Summary of formation energy, density and lattice parameter a for crystals of space group F-43m that contain germanium

The formation energy, density and lattice parameter a of 7 crystals of space group F-43m that contain germanium were calculated with ABINIT 10.8.3 at the LDA level and are collected in the table.

| crystal | formation energy (eV/atom) | density (g/cm³) | a (Å) |
|---|---|---|---|
| TiGeO4 | -2.5355 | 2.31 | 8.091 |
| GeCO4 | -1.2628 | 2.81 | 7.053 |
| GeSnO4 | -1.5451 | 2.94 | 8.328 |
| Li2ZnGe | -0.3813 | 4.73 | 5.974 |
| Li2CuGe | -0.3772 | 5.15 | 5.784 |
| Li2AgGe | -0.3846 | 5.71 | 6.091 |
| Li2AuGe | -0.5541 | 8.42 | 6.069 |

In most cases a crystal with a higher formation energy has a smaller lattice parameter a. Compare GeSnO4 and TiGeO4: -1.5451 eV/atom against -2.5355 eV/atom for the formation energy, but 8.328 Å against 8.091 Å for the lattice parameter a, so the lattice parameter a of GeSnO4 is larger despite its higher formation energy.